### Films that contain tellurium compared by minimum direct gap and surface energy

Calculations with PBEsol in GPAW provided the minimum direct gap and surface energy of 8 films that contain tellurium, which are summarized in the table below.

<table>
<tr><th>crystal</th><th>crystal structure</th><th>film</th><th>minimum direct gap (eV)</th><th>surface energy (J/m²)</th></tr>
<tr><td>ZnCdTe2(11-20)</td><td>P3m1</td><td>4.4 Å</td><td>2.49</td><td>0.23</td></tr>
<tr><td>CdPbTeSe(11-20)</td><td>P3m1</td><td>4.6 Å</td><td>2.21</td><td>0.18</td></tr>
<tr><td>Bi2Sb2Te3S3(010)</td><td>Cm</td><td>4.1 Å</td><td>1.46</td><td>0.23</td></tr>
<tr><td>HgZnTe2(11-20)</td><td>R3m</td><td>6.7 Å</td><td>1.12</td><td>0.25</td></tr>
<tr><td>Pb2TeSe(11-20)</td><td>R-3m</td><td>8.9 Å</td><td>0.90</td><td>0.34</td></tr>
<tr><td>AgAuTe(100)</td><td>Cmcm</td><td>6.6 Å</td><td>0.76</td><td>0.27</td></tr>
<tr><td>GeSnTeSe(010)</td><td>Cm</td><td>8.4 Å</td><td>0.65</td><td>0.28</td></tr>
<tr><td>InTe(101)</td><td>I4/mcm</td><td>8.1 Å</td><td>0.52</td><td>0.43</td></tr>
</table>

There is a general tendency for the minimum direct gap to be smaller in crystals whose surface energy is higher. Not every pair follows the rule. For ZnCdTe2(11-20) the surface energy is 0.23 J/m² and for CdPbTeSe(11-20) it is 0.18 J/m², yet the minimum direct gap of ZnCdTe2(11-20) (2.49 eV) is larger than that of CdPbTeSe(11-20) (2.21 eV). Of all entries, CdPbTeSe(11-20) shows the lowest surface energy, 0.18 J/m², and InTe(101) the highest, 0.43 J/m².